Here are the calculated maximum atomic spin moments for 9 crystals that contain fluorine, obtained with r2SCAN in VASP 6.6.1. The crystal structures had been relaxed with PBE+U before these calculations. For completeness: the mean atomic mass is derived from the formula alone.

<table>
<tr><th>crystal</th><th>structure</th><th>mean atomic mass (u)</th><th>max. spin moment of an atom (μB)</th></tr>
<tr><td>Na4CrF7</td><td>F-43m</td><td>23.08</td><td>2.88</td></tr>
<tr><td>KMgVF6</td><td>Imma</td><td>25.37</td><td>1.86</td></tr>
<tr><td>K2MnNi3F12</td><td>R-3m</td><td>29.84</td><td>2.96</td></tr>
<tr><td>SrVF6</td><td>Cmme</td><td>31.57</td><td>1.00</td></tr>
<tr><td>RbGaFeF6</td><td>Imma</td><td>36.11</td><td>3.70</td></tr>
<tr><td>MnCu2AgF7</td><td>C2/m</td><td>38.44</td><td>4.33</td></tr>
<tr><td>In2NiF5</td><td>Cmcm</td><td>47.92</td><td>1.75</td></tr>
<tr><td>TlFeNiF6</td><td>C2/c</td><td>48.10</td><td>4.26</td></tr>
<tr><td>MnTl5F9</td><td>Pmc2_1</td><td>83.19</td><td>2.83</td></tr>
</table>

In this table the maximum atomic spin moment and the mean atomic mass show no clear relation. The maximum atomic spin moment is largest for MnCu2AgF7 (4.33 μB) and smallest for SrVF6 (1.00 μB). Na4CrF7 and MnTl5F9 show that a similar maximum atomic spin moment need not mean a similar mean atomic mass: 2.88 μB and 2.83 μB, but 23.08 u and 83.19 u. Calculations of this kind do not show whether all of these crystals can be made, and some of them exist only on paper.